Crystals of space group Pmm2 that contain phosphorus: lattice parameter a and effective electron mass

The table lists the lattice parameter a and effective electron mass of 7 crystals of space group Pmm2 that contain phosphorus. All values were calculated with PBE in GPAW 26.7.0.

```json
[
  {"crystal": "B4P3N", "a (Å)": 3.08, "electron mass (mₑ)": 0.39},
  {"crystal": "Al3AsP2", "a (Å)": 3.95, "electron mass (mₑ)": 0.31},
  {"crystal": "Al4As3P", "a (Å)": 4.02, "electron mass (mₑ)": 0.31},
  {"crystal": "Al3InAs2P2", "a (Å)": 4.04, "electron mass (mₑ)": 0.31},
  {"crystal": "AlInAsP", "a (Å)": 4.11, "electron mass (mₑ)": 0.09},
  {"crystal": "Al6Sb3As2P", "a (Å)": 4.20, "electron mass (mₑ)": 0.26},
  {"crystal": "CdHgPCl", "a (Å)": 4.51, "electron mass (mₑ)": 0.18}
]
```

Top of the range in effective electron mass: B4P3N, 0.39 mₑ. Bottom: AlInAsP, 0.09 mₑ. In most cases, where the lattice parameter a is larger, the effective electron mass is smaller. Not all pairs follow the trend. Al6Sb3As2P has a larger lattice parameter a than AlInAsP (4.20 Å vs. 4.11 Å). Its effective electron mass is larger, though: 0.26 mₑ vs. 0.09 mₑ.